# Crystals of the WC type: Fermi velocity, mean nearest-neighbour distance and lattice parameter c

For 8 crystals of the WC type, the Fermi velocity, mean nearest-neighbour distance and lattice parameter c were calculated with vdW-DF-cx, using SIESTA 5.4.2, and the results are collected in the following table.

| crystal | mean Fermi velocity (×10⁵ m/s) | mean nearest-neighbour distance (Å) | c (Å) |
|---|---|---|---|
| WN | 7.2 | 2.1940 | 2.8986 |
| MoP | 6.2 | 2.4545 | 3.1994 |
| NbS | 5.7 | 2.5155 | 3.3146 |
| NbAs | 3.3 | 2.6290 | 3.4914 |
| TiCu | 3.0 | 2.6553 | 4.5393 |
| RuMo | 5.1 | 2.7188 | 4.4127 |
| InP | 8.4 | 2.8019 | 3.4579 |
| HfAl | 3.7 | 2.9883 | 4.8449 |

The largest mean nearest-neighbour distance is found for HfAl and the smallest for WN. On the whole, the crystals with the larger lattice parameter c are also those with the larger mean nearest-neighbour distance. An exception is TiCu. Its lattice parameter c of 4.5393 Å exceeds the 3.4579 Å of InP, but its mean nearest-neighbour distance, 2.6553 Å, is smaller than that of InP, 2.8019 Å.